Calculated density, formation energy and volume per atom of crystals that contain silicon

We calculate the density, formation energy and volume per atom of 16 crystals that contain silicon with PBE, using SIESTA 5.4.2, and collect the results in the table below. The column with the mean atomic mass follows from the formula and does not depend on the calculations.

```
crystal	structure	density (g/cm³)	formation energy (eV/atom)	volume per atom (Å³)	mean atomic mass (u)
HfSiGe4N8	R3m	6.7	-0.43	10.772	43.5
Co5PdSiGe2	Amm2	8.4	-0.17	12.576	63.8
BaNaLi4Si2	Pmm2	2.2	-0.19	22.994	30.5
ZnSiSb2	R3m	4.8	0.15	29.351	84.2
Si3Ge8Sn3	Cm	4.7	0.07	26.035	73.0
HfSiSe4	Cmmm	6.0	-0.64	24.273	87.1
SiGeSn4O8	P3m1	5.0	-1.45	16.809	50.3
LiAgSi2B2	P-3m1	3.9	0.15	13.831	32.1
Ni3PdSi2Ge2	Pm	7.3	-0.36	13.807	60.5
NiPdSi2	Pmm2	7.0	-0.44	13.153	55.3
CoWSi	Pnma	11.8	-0.38	12.694	90.3
La5Si3	I4/mcm	5.7	-0.59	28.369	97.4
K2Sr8Si3S5	Fmm2	3.1	-1.13	30.651	56.9
CoNi4Pt3Si8	Pm	8.5	-0.55	13.445	69.0
Si2P2O	I4/mmm	2.3	-0.60	19.724	26.8
Si5Ge4SnC2	Cm	4.2	0.26	18.927	47.8
```

Knowing the formation energy of a crystal here tells you little about its volume per atom. Si5Ge4SnC2 has the highest formation energy in the table, 0.26 eV/atom, and SiGeSn4O8 has the lowest, -1.45 eV/atom. Expect slightly low densities here, because PBE usually overestimates the volume a little.